Worked example: mean nearest-neighbour distance and density of crystals of four elements

For this exercise we take 18 crystals of four elements and tabulate their mean nearest-neighbour distance and density. Every value was calculated with MACE-MPA-0, using MACE 0.3.16. Whether all of these crystals can actually be made is not something these calculations reveal, and some have so far existed only on paper.

```
crystal      structure  mean nearest-neighbour distance (Å)  density (g/cm³)
BaCaZr2O6         Imm2                                2.202              5.2
HfNbPb2O6         P4mm                                2.116              8.9
BaY2HfO6           R32                                2.135              6.2
MgMnGe2N4           Cm                                1.897              4.3
Zr3Co3SiGe2        P-6                                2.552              7.5
NaTiBrN            R3m                                2.388              4.1
YTiAl2O6         I-42m                                1.946              4.9
CaHf2PbO6        I-42m                                2.184              8.5
Al2InAsP2         P3m1                                2.415              3.6
TaFePb2O6         I4/m                                2.151              9.3
Mn2Fe3Ni4Pd       P4mm                                2.539              8.4
TiRuBi2O6         C2/m                                2.049              8.5
MgAlGaS4           R3m                                2.352              2.8
Sr4MgTi3O10      I-4m2                                2.133              4.6
Y2ScCu3O6         C2/m                                1.942              4.7
Na3AsH6O7           R3                                1.459              2.6
RbNaTa4O12       F-43m                                2.135              5.7
HfNb3C2N2        P-6m2                                2.231              9.3
```

No crystal in the table exceeds the mean nearest-neighbour distance of Zr3Co3SiGe2, which is 2.552 Å, and none falls below that of Na3AsH6O7, which is 1.459 Å. The density does not follow the mean nearest-neighbour distance in any obvious way here. A near match in mean nearest-neighbour distance between HfNbPb2O6 and RbNaTa4O12 (2.116 Å against 2.135 Å) does not carry over to the density, which is 8.9 g/cm³ for HfNbPb2O6 and 5.7 g/cm³ for RbNaTa4O12.